For 6 crystals of space group Cmmm that contain boron I computed Debye temperature, minimum optical phonon frequency and mean nearest-neighbour distance at the PBEsol level in the unnamed code. The table gives the values.

| crystal | elastic Debye temperature (K) | min. optical phonon at Γ (cm⁻¹) | mean nearest-neighbour distance (Å) |
|---|---|---|---|
| ThVB4 | 711.48 | 139.16 | 2.018 |
| Mo5B6 | 760.56 | 116.79 | 2.039 |
| ThMoB4 | 678.27 | 131.00 | 2.047 |
| ThTiB4 | 706.57 | 128.59 | 2.059 |
| AlRe2B2 | 482.14 | 90.94 | 2.114 |
| AlMo2B2 | 662.15 | 214.04 | 2.123 |

Sorting by Debye temperature shows a tendency: the crystals with a higher Debye temperature mostly have a smaller mean nearest-neighbour distance. Mo5B6 and ThVB4 are an exception. Mo5B6 has the higher Debye temperature (760.56 K against 711.48 K). Yet its mean nearest-neighbour distance is larger, at 2.039 Å against 2.018 Å. The largest value of Debye temperature in this set, 760.56 K, is that of Mo5B6. The smallest, 482.14 K, is that of AlRe2B2.